Below are 11 point defects in crystals that contain germanium. We calculated their change in volume per atom and distance to the site's neighbours with PET-MAD-S 1.6, using UPET 0.3.1.

```
crystal     crystal structure                                                               defect  change in volume (%)  mean distance to neighbours (Å)
SiGe4Sn3                 P3m1                                                               25% Sb                  7.95                             2.75
Si2Ge3                     Cm                                           Sb-doped, cell of 30 atoms                  1.83                             2.61
Si2Ge7Sn                  R3m                                            P-doped, cell of 30 atoms                 −0.21                             2.44
TaSiGe                 P3_212                                            V-doped, cell of 27 atoms                 −1.08                             2.69
SiGe2                    C2/m  Al-doped, +0.5% biaxial strain in the (001) plane, cell of 36 atoms                  0.21                             2.44
ZnCu2GeTe4              I-42m                                           Al-doped, cell of 32 atoms                  0.63                             2.66
SiGe6                    C2/m                                           Ga-doped, cell of 28 atoms                 −0.09                             2.42
Mo3Ge                   Pm-3n                                                             12.5% Ga                  0.02                             2.76
Si6GeC                     Pm                                           As-doped, cell of 32 atoms                 −0.02                             2.08
GeO2                   rutile                                                               25% Sb                  8.94                             2.01
Zr5TaGe4                 P4/m                                           Si-doped, cell of 30 atoms                 −0.33                             2.76
```

Plot change in volume per atom against distance to the site's neighbours for these crystals. The points show no clear pattern. SiGe4Sn3 with 25% Sb and Mo3Ge with 12.5% Ga have almost the same distance to the site's neighbours, 2.75 Å and 2.76 Å. Their change in volume per atom differs clearly: 7.95 % for SiGe4Sn3 with 25% Sb, 0.02 % for Mo3Ge with 12.5% Ga.